**Density, formation energy and density of states near the Fermi level of crystals of space group Pm**

The following table gathers the density, formation energy and density of states near the Fermi level of 10 crystals of space group Pm. All values come from calculations with PBE, carried out in VASP 6.6.1.

| crystal | density (g/cm³) | formation energy (eV/atom) | DOS within 0.2 eV of the Fermi level (states/eV per atom) |
|---|---|---|---|
| Mg3In3Si2 | 4.27 | 0.0800 | 0.373 |
| InCu2Ag | 9.04 | 0.0354 | 0.334 |
| HfNiSiGe | 8.86 | -0.3497 | 0.521 |
| TiSbTe2Se2 | 5.29 | -0.4936 | 0.375 |
| ZrCoPt2Si4 | 8.99 | -0.5498 | 0.355 |
| Hf2TiNiSi4 | 7.75 | -0.5667 | 0.525 |
| TiIr3Si3Ge | 10.60 | -0.5698 | 0.488 |
| CoPt3Si4 | 10.91 | -0.6592 | 0.285 |
| Zr2NiPtSi4 | 7.46 | -0.6700 | 0.290 |
| HfTi3Si3Ge | 6.28 | -0.7233 | 0.306 |

- The density ranges from 4.27 g/cm³ for Mg3In3Si2 up to 10.91 g/cm³ for CoPt3Si4.
- Within this set of crystals, the formation energy and the density vary without any clear connection between them.
- Although the formation energy of Hf2TiNiSi4, -0.5667 eV/atom, is close to that of TiIr3Si3Ge, -0.5698 eV/atom, the density of the two is clearly different: 7.75 g/cm³ against 10.60 g/cm³.

Calculations of this kind do not tell us whether all of these crystals can actually be made, and some of them exist only on paper.